Consider the 10 boron vacancies in crystals that contain boron in the table below, whose outward shift of the neighbours, maximum shift of a host atom and defect formation energy have been obtained from SevenNet-0 calculations run in SevenNet.

| crystal | crystal structure | defect | mean outward shift of neighbours (Å) | max. shift of a host atom (Å) | defect formation energy (eV) |
|---|---|---|---|---|---|
| GaInB2N4 | I-4 | B vacancy (site 2 of 2), cell of 31 atoms | 0.3 | 0.3 | 6.8 |
| AlInB4N6 | Cm | B vacancy (site 2 of 4), cell of 35 atoms | 0.3 | 0.8 | 3.0 |
| BN | wurtzite | B vacancy, cell of 35 atoms | 0.2 | 0.2 | 9.5 |
| YB2C2 | P4/mbm | B vacancy, cell of 39 atoms | 0.1 | 0.2 | 1.9 |
| TaB | Cmcm | B vacancy, cell of 27 atoms | 0.1 | 0.1 | 0.3 |
| B2SbAs | R3m | B vacancy (next to 3 As and 1 Sb), cell of 27 atoms | 0.0 | 0.0 | 0.3 |
| WB | I4_1/amd | B vacancy, cell of 31 atoms | 0.0 | 0.1 | 0.6 |
| Fe2Co21B6 | Fm-3m | B vacancy, cell of 28 atoms | 0.0 | 0.0 | 1.6 |
| WMoB4 | R3m | B vacancy (site 3 of 4), cell of 23 atoms | 0.0 | 0.0 | 0.4 |
| YB6 | Pm-3m | B vacancy, cell of 27 atoms | -0.1 | 0.3 | 0.5 |

The 3 crystals that contain nitrogen have a mean defect formation energy of 6.4 eV, while the others average 0.8 eV. As a rule, though not without exceptions, a higher defect formation energy goes together with a larger outward shift of the neighbours in this table. The B vacancy in WB and the B vacancy in TaB go against this tendency. The B vacancy in WB has the higher defect formation energy (0.6 eV against 0.3 eV), yet its outward shift of the neighbours is smaller: 0.0 Å against 0.1 Å.

Each defect is neutral, and its energy is calculated for atoms exchanged with the pure elements.